Ionisation energy, minimum direct gap and electron affinity of films with (0001) faces

Listed here are 9 films with (0001) faces with their ionisation energy, minimum direct gap and electron affinity. The values come from calculations with HSE06@PBE, run in GPAW. All structures were first relaxed with PBEsol.

| crystal | crystal structure | film | ionisation energy (eV) | minimum direct gap (eV) | electron affinity (eV) |
|---|---|---|---|---|---|
| C(0001) | P6_3/mmc | 10.4 Å, H-capped | 3.813 | 3.121 | 0.7 |
| LiNbO3(0001) | R-3 | 4.7 Å | 7.808 | 6.050 | 1.8 |
| CaMg2Sb2(0001) | – | 8 Å, Mg at the surface | 4.318 | 2.316 | 2.1 |
| Al8In2O15(0001) | – | 11 Å, In at the surface | 5.858 | 3.686 | 2.2 |
| AlGaO3(0001) | R-3 | 13.3 Å | 7.932 | 5.566 | 2.4 |
| SiGe(0001) | R-3m | 19.2 Å, H-capped | 4.823 | 1.681 | 3.4 |
| Si(0001) | P6_3/mmc | 12.6 Å, H-capped | 4.863 | 2.025 | 3.5 |
| In2S3(0001) | R-3c | 5.9 Å | 6.496 | 2.294 | 4.2 |
| Si3Cl(0001) | – | 10 Å, H-capped, Cl at the surface | 5.859 | 1.951 | 4.5 |

Crystals with a larger minimum direct gap tend to have a smaller electron affinity. AlGaO3(0001) runs against this tendency: its minimum direct gap of 5.566 eV is larger than that of C(0001) (3.121 eV), yet its electron affinity, 2.4 eV, is larger than the 0.7 eV of C(0001). The 3 crystals that contain silicon have a mean electron affinity of 3.8 eV. The others average 2.2 eV.